### The shear modulus and density of crystals that contain oxygen as calculated

Listed here are the shear modulus and density of 8 crystals that contain oxygen, each value calculated with MACE-MPA-0+D3(BJ) in MACE.

\begin{tabular}{lrrr}
\hline
crystal & structure & shear modulus (GPa) & density (g/cm³) \\
\hline
LuScO3 & R32 & 82 & 7.1 \\
MgAl3GaCdO8 & R3m & 72 & 4.8 \\
MgAl2Ga2CdO8 & Imm2 & 68 & 5.1 \\
ZnCdSiO4 & Pmma & 56 & 5.7 \\
GaInCu2O4 & P-3m1 & 42 & 6.2 \\
LaAl2BiO6 & P-3m1 & 28 & 6.3 \\
Cd3S3O10 & P2\_1 & 16 & 4.5 \\
CdO & zinc blende & 14 & 6.4 \\
\hline
\end{tabular}

The shear modulus ranges from 14 GPa for CdO to 82 GPa for LuScO3. I see no clear relation between the density and the shear modulus in this table.